The table below collects the band gaps for 13 crystals that contain potassium, computed with r2SCAN+D3(BJ) in VASP. One thing to keep in mind is that the structures were relaxed beforehand with a different method, r2SCAN. Mean atomic mass is different: there is no calculation behind it, just the chemical formula.

| crystal | structure | band gap (eV) | mean atomic mass (u) |
|---|---|---|---|
| K2SnI6 | P4/mnc | 0.93 | 106.5 |
| K3Ag3Bi2 | P-6m2 | 0.00 | 107.4 |
| KHg2 | Imma | 0.00 | 146.8 |
| Rb3K3Bi2 | P-6m2 | 0.25 | 99.0 |
| KIn2SbC | P4mm | 0.00 | 80.5 |
| KSbO3 | R-3 | 3.54 | 41.8 |
| CsKGe2Br6 | Pm | 3.46 | 79.7 |
| CsKF2 | P4/mmm | 5.72 | 52.5 |
| K2Au3 | Immm | 0.00 | 133.8 |
| K2CuF4 | P2_1/c | 2.23 | 31.1 |
| K2SnI6 | P2_1/c | 1.15 | 106.5 |
| K2SnI6 | Fm-3m | 0.28 | 106.5 |
| K5NaTe3 | P-62m | 1.55 | 66.8 |

On the whole, band gap and mean atomic mass pull in opposite directions, in the sense that crystals whose band gap is larger mostly have a lower mean atomic mass. One exception is K2SnI6 (P4/mnc) against KIn2SbC: K2SnI6 (P4/mnc) has the larger band gap (0.93 eV against 0.00 eV), yet its mean atomic mass is higher, 106.5 u against 80.5 u. If you put CsKF2 next to K2CuF4, you see the tendency fail again. The band gap of CsKF2 is larger (5.72 eV against 2.23 eV), but its mean atomic mass (52.5 u) is higher than that of K2CuF4 (31.1 u).